### Minimum optical phonon frequency, Debye temperature and Poisson's ratio for a set of crystals of 5 elements

For 11 crystals of 5 elements, the table gives the minimum optical phonon frequency, Debye temperature and Poisson's ratio as calculated with SevenNet-l3i5 in SevenNet 0.13.0.

\begin{tabular}{lrrrr}
\hline
crystal & structure & min. optical phonon at Γ (cm⁻¹) & elastic Debye temperature (K) & Poisson's ratio \\
\hline
AlGaIn2S5O & Cm & 41.7 & 277 & 0.351 \\
HfGa2Cu2SnO8 & Imm2 & 56.3 & 291 & 0.418 \\
KBe2BCl2O3 & R32 & 73.1 & 494 & 0.239 \\
MnAl5Co2NiPt & Pm & 81.4 & 389 & 0.364 \\
LuNbSiGeO8 & I-4m2 & 112.0 & 560 & 0.316 \\
Al2GaInSbN3 & P1 & 46.9 & 290 & 0.323 \\
Na2Pb6BiSbO12 & R-3 & 30.8 & 212 & 0.354 \\
RbMg2BO3F2 & R32 & 38.7 & 331 & 0.242 \\
CdCu2SiSe2S2 & Fmm2 & 49.0 & 257 & 0.348 \\
ScHfTiCuO6 & R3 & 74.9 & 423 & 0.339 \\
MgHgGeSnO6 & R3 & 77.7 & 391 & 0.323 \\
\hline
\end{tabular}

The highest Debye temperature belongs to LuNbSiGeO8 (560 K), the lowest Debye temperature to Na2Pb6BiSbO12 (212 K). A higher minimum optical phonon frequency generally goes with a higher Debye temperature. MnAl5Co2NiPt and KBe2BCl2O3 run against this tendency. MnAl5Co2NiPt has the higher minimum optical phonon frequency, 81.4 cm⁻¹ against 73.1 cm⁻¹, but its Debye temperature, 389 K, is lower than the 494 K of KBe2BCl2O3. For the 3 crystals that contain gallium, the Debye temperature averages 286 K, compared with 382 K for all others.

Whether every crystal listed here can be made is not determined by these calculations, and some are known only as calculated structures.